I've put the effective hole mass and volume per atom of 8 crystals that contain lead into the table below. The figures come from PBE calculations run in Quantum ESPRESSO. Unlike the other values, the mean atomic mass does not depend on the calculations, only on the formula.

```
crystal      structure  hole mass (mₑ)  mean atomic mass (u)  volume per atom (Å³)
Si4PbC5            R3m             0.6                  38.0                  11.9
Si9Pb              I-4             0.2                  46.0                  22.0
KPbCO3F          P-6m2             0.7                  46.5                  17.3
Cd3Sn2PbS6          Pm             0.6                  81.2                  23.5
Mg3Sn2PbSe6       C2/m             0.2                  82.6                  24.9
PbS          rock salt             0.1                 119.6                  27.0
Pb6SeS5           C2/m             0.1                 123.5                  27.5
PbSe         rock salt             0.1                 143.1                  30.0
```

The volume per atom is largest for PbSe, at 30.0 Å³, and smallest for Si4PbC5, at 11.9 Å³. Broadly, the higher the mean atomic mass, the larger the volume per atom, though the rule is not strict. KPbCO3F has a higher mean atomic mass than Si9Pb (46.5 u against 46.0 u), but its volume per atom, 17.3 Å³, is smaller than that of Si9Pb, 22.0 Å³. Averaged over the 3 crystals that contain selenium, the volume per atom is 27.5 Å³. For the others it is 20.3 Å³. With PBE, volumes usually come out slightly too large, so the densities are slightly underestimated.